Here we collect 9 crystals of two elements and list their elastic constant C33, volume per atom and density. All values were calculated with MEAM, using LAMMPS.

```
crystal,structure,C33 (GPa),volume per atom (Å³),density (g/cm³)
CoNi2,CdI2 type,365,10.971,8.9
CoCu2,P-3m1,267,11.651,8.8
CoCu,R-3m,287,11.608,8.8
CoCu,WC type,288,11.612,8.8
MnCo3,R-3m,359,11.182,8.6
MnCo3,P-6m2,300,11.268,8.5
CrCo3,R-3m,276,11.206,8.5
Al3Fe4,I4/mmm,172,12.528,5.8
Al3Co,P4/mmm,138,14.093,4.1
```

As a rule, the crystals with a higher elastic constant C33 have a smaller volume per atom, though the rule is not strict. A counterexample is CoCu (WC type), which has a higher elastic constant C33 than CrCo3 (288 GPa against 276 GPa) and still a volume per atom that is larger (11.612 Å³ against 11.206 Å³). The highest elastic constant C33 in the table belongs to CoNi2, at 365 GPa, and the lowest to Al3Co, at 138 GPa.